### Calculated mean nearest-neighbour distance, work function, density of states near the Fermi level and surface energy of films with (100) faces

Here we compare 15 films with (100) faces by their mean nearest-neighbour distance, work function, density of states near the Fermi level and surface energy. The values are not measured but calculated, with PBEsol in Quantum ESPRESSO 7.5.

| crystal | crystal structure | film | mean nearest-neighbour distance (Å) | work function (eV) | DOS within 0.2 eV of the Fermi level (states/eV per atom) | surface energy (J/m²) |
|---|---|---|---|---|---|---|
| YNi2B2C(100) | I4/mmm | 7.0 Å | 1.8225 | 4.184 | 0.487 | 2.450 |
| LaRh2B2C(100) | I4/mmm | 5.8 Å | 1.9099 | 4.016 | 0.404 | 2.069 |
| Nb3B2(100) | P4/mbm | 9.2 Å | 2.1530 | 3.988 | 0.510 | 3.472 |
| ZrHfN2(100) | Pmmn | 9.4 Å | 2.1688 | 3.851 | 0.518 | 2.813 |
| Zr2N(100) | rutile | 5.4 Å | 2.1852 | 3.461 | 1.298 | 2.486 |
| CoSbS(100) | Pmn2_1 | 7.2 Å | 2.2143 | 4.848 | 0.730 | 1.274 |
| NiGe(100) | Pnma | 8.0 Å | 2.3468 | 4.707 | 0.565 | 2.034 |
| NbNi3(100) | I4/mmm | 7.2 Å | 2.4666 | 4.628 | 1.014 | 2.915 |
| Al4Ni3Pt(100) | Cmmm | 11.6 Å | 2.4679 | 4.371 | 0.485 | 2.346 |
| VWMoSi6(100) | Fmm2 | 9.0 Å | 2.5209 | 4.309 | 0.701 | 2.434 |
| NiPtMo(100) | Imm2 | 6.7 Å | 2.5298 | 4.814 | 1.111 | 2.917 |
| IrRu3(100) | Imm2 | 6.8 Å | 2.5652 | 4.638 | 1.306 | 3.821 |
| GaRu3(100) | I4/mmm | 5.6 Å | 2.5846 | 4.911 | 1.537 | 2.760 |
| Rh2IrSn(100) | I4/mmm | 5.9 Å | 2.6782 | 4.918 | 0.898 | 1.980 |
| TiCd(100) | P4/nmm | 8.6 Å | 2.7593 | 3.910 | 1.045 | 1.369 |

Crystals with a higher density of states near the Fermi level mostly have a larger mean nearest-neighbour distance as well. Not every pair fits, however. For Zr2N(100) and VWMoSi6(100) the density of states near the Fermi level is 1.298 states/eV per atom and 0.701 states/eV per atom, and the mean nearest-neighbour distance is 2.1852 Å and 2.5209 Å, so the higher density of states near the Fermi level here goes with the smaller mean nearest-neighbour distance.

Although YNi2B2C(100) and Al4Ni3Pt(100) are almost alike in density of states near the Fermi level (0.487 states/eV per atom against 0.485 states/eV per atom), they are clearly apart in mean nearest-neighbour distance, with 1.8225 Å and 2.4679 Å. Of all the crystals listed, TiCd(100) has the largest mean nearest-neighbour distance (2.7593 Å) and YNi2B2C(100) the smallest (1.8225 Å).